Table of band gaps for crystals of space group R-3

This entry covers 10 crystals of space group R-3. Their band gaps come from AM05 calculations run in Quantum ESPRESSO. The structures used here come from an earlier relaxation with PBEsol. The column for the mean atomic mass is taken from the formula rather than from the calculations.

```
crystal,mean atomic mass (u),band gap (eV)
Ba2TaBiO6,76.1,2.47
La2PtSnO6,68.8,0.00
Ta3RuO8,64.3,0.00
La2PtGeO6,64.2,0.00
La2PtSiO6,59.7,0.00
Sr2LaTaO6,59.1,3.71
CdSnO3,55.8,1.04
Sc2O3,27.6,4.15
CaZnC2O6,22.5,4.02
Li3AlH6,5.4,3.41
```

La2PtSiO6 and Sr2LaTaO6 have nearly the same mean atomic mass (59.7 u and 59.1 u) but clearly different band gaps (0.00 eV and 3.71 eV). Crystals with a higher mean atomic mass mostly have a smaller band gap. It does not hold for Ba2TaBiO6 and La2PtSiO6. Here the crystal with the higher mean atomic mass, Ba2TaBiO6 (76.1 u against 59.7 u), is also the one whose band gap is larger (2.47 eV against 0.00 eV). The same break in the trend shows up for Sc2O3 and Li3AlH6. Although Sc2O3 has the higher mean atomic mass of the two (27.6 u versus 5.4 u), its band gap (4.15 eV) is larger than that of Li3AlH6 (3.41 eV). Splitting the table helps here: 3 crystals contain platinum, with a mean band gap of 0.00 eV, against 2.69 eV for the others.

Not every crystal here has necessarily been made. Calculations like these cannot tell which ones can be, and some exist only on paper.